## Maximum shift of a host atom, outward shift of the neighbours and defect formation energy of point defects in crystals that contain oxygen

Using SevenNet and SevenNet-0, we calculated the maximum shift of a host atom, outward shift of the neighbours and defect formation energy of 9 point defects in crystals that contain oxygen, and the table that follows lists them for each crystal.

```
crystal     crystal structure                                                                      defect  max. shift of a host atom (Å)  mean outward shift of neighbours (Å)  defect formation energy (eV)
LaLuO3                  P-3m1                                                Lu vacancy, cell of 29 atoms                           0.65                                  0.31                          12.0
TiO2                   P6_422                                                 O vacancy, cell of 26 atoms                           0.39                                 -0.07                           6.2
Ba3Nb2ZnO9              P-3m1                                                Nb vacancy, cell of 29 atoms                           0.37                                  0.26                          14.7
Y2BiO2                 I4/mmm                                                 Y vacancy, cell of 24 atoms                           0.28                                  0.23                           5.6
SnSiO4                   Cmmm  Si-on-Sn antisite, −1% biaxial strain in the (001) plane, cell of 24 atoms                           0.22                                 -0.17                          -2.4
ScZrTaO6               P4_2nm                                         Zr-on-Ta antisite, cell of 36 atoms                           0.12                                  0.10                           0.8
MgIr2O4                spinel                                         Mg-on-Ir antisite, cell of 28 atoms                           0.09                                  0.01                          -6.3
Al3GaO6                    R3                           Ga-on-Al antisite (site 1 of 3), cell of 40 atoms                           0.07                                  0.05                           3.0
Mg2ZnO3                 P-3m1                                         Zn-on-Mg antisite, cell of 24 atoms                           0.03                                  0.03                           2.8
```

The defect formation energy is highest for the Nb vacancy in Ba3Nb2ZnO9, at 14.7 eV, and lowest for the Mg-on-Ir antisite in MgIr2O4, at -6.3 eV. There is a general tendency in the table for the defect formation energy to increase as the maximum shift of a host atom increases.

Not every pair follows the trend. Compare the Si-on-Sn antisite in SnSiO4 and the Ga-on-Al antisite in Al3GaO6: the maximum shift of a host atom is 0.22 Å for the Si-on-Sn antisite in SnSiO4 and 0.07 Å for the Ga-on-Al antisite in Al3GaO6, while the defect formation energy is -2.4 eV and 3.0 eV, so here the defect formation energy is lower for the crystal whose maximum shift of a host atom is larger. Another counterexample is found in the Mg-on-Ir antisite in MgIr2O4 and the Zn-on-Mg antisite in Mg2ZnO3, since the Mg-on-Ir antisite in MgIr2O4 has the larger maximum shift of a host atom of the two (0.09 Å, compared with 0.03 Å for the Zn-on-Mg antisite in Mg2ZnO3) and yet its defect formation energy, -6.3 eV, is lower than the 2.8 eV of the Zn-on-Mg antisite in Mg2ZnO3. The defects are taken to be neutral, with energies given for atoms exchanged with the pure elements.